Crystals of space group Cm: density of states near the Fermi level and formation energy

This table gives 18 crystals of space group Cm with their density of states near the Fermi level and formation energy, calculated in VASP with PBEsol.

| crystal | DOS within 0.2 eV of the Fermi level (states/eV per atom) | formation energy (eV/atom) |
|---|---|---|
| Fe3Ni3Se4 | 0.946 | -0.085 |
| Ni3Ag2Sn2 | 0.614 | 0.004 |
| Ba2Li2Cd3Sn3 | 0.463 | -0.400 |
| Ni3Sn2Bi2 | 0.448 | -0.142 |
| InAuSn | 0.418 | -0.130 |
| AlGa | 0.393 | 0.020 |
| Ge5Pb3 | 0.386 | 0.268 |
| CuGe4Te3Se2 | 0.375 | -0.107 |
| InAu | 0.368 | -0.083 |
| Si5Pb3 | 0.336 | 0.288 |
| FePd3B4 | 0.315 | -0.116 |
| Ca2Si2Te3Se3 | 0.301 | -0.610 |
| HfTa2NbC4 | 0.298 | -0.778 |
| Ge5Sn3 | 0.111 | 0.092 |
| Ga3BAs3N | 0.109 | -0.078 |
| AlIn2BSbAs3 | 0.109 | 0.093 |
| TaNb4N5 | 0.109 | -1.376 |
| Cu2HgSiTe3Se | 0.031 | -0.127 |

Density of states near the Fermi level spans from 0.031 states/eV per atom for Cu2HgSiTe3Se to 0.946 states/eV per atom for Fe3Ni3Se4. No clear relation between formation energy and density of states near the Fermi level shows in this table.